## Computed mean nearest-neighbour distance, maximum atomic spin moment and density for a set of crystals of space group R-3m

This table collects the mean nearest-neighbour distance, maximum atomic spin moment and density of 9 crystals of space group R-3m. The values come from PBE calculations carried out in SIESTA.

| crystal | mean nearest-neighbour distance (Å) | max. spin moment of an atom (μB) | density (g/cm³) |
|---|---|---|---|
| MnCdSe2 | 2.759 | 4.54 | 6.21 |
| FeAg | 2.755 | 2.90 | 8.88 |
| FePd | 2.679 | 3.01 | 9.68 |
| CoPd | 2.652 | 1.92 | 10.26 |
| NaCrS2 | 2.545 | 2.93 | 3.18 |
| CoCu3 | 2.530 | 1.58 | 8.89 |
| Fe2SO | 2.246 | 3.12 | 5.57 |
| NaRuO2 | 2.173 | 0.84 | 5.81 |
| Li3Ni3CuO8 | 1.971 | 0.73 | 4.64 |

No crystal in the table exceeds the mean nearest-neighbour distance of MnCdSe2, which is 2.759 Å. None falls below that of Li3Ni3CuO8, which is 1.971 Å. A larger maximum atomic spin moment generally goes with a larger mean nearest-neighbour distance. An exception is Fe2SO. With a larger maximum atomic spin moment than FeAg (3.12 μB and 2.90 μB), it has the smaller mean nearest-neighbour distance (2.246 Å and 2.755 Å).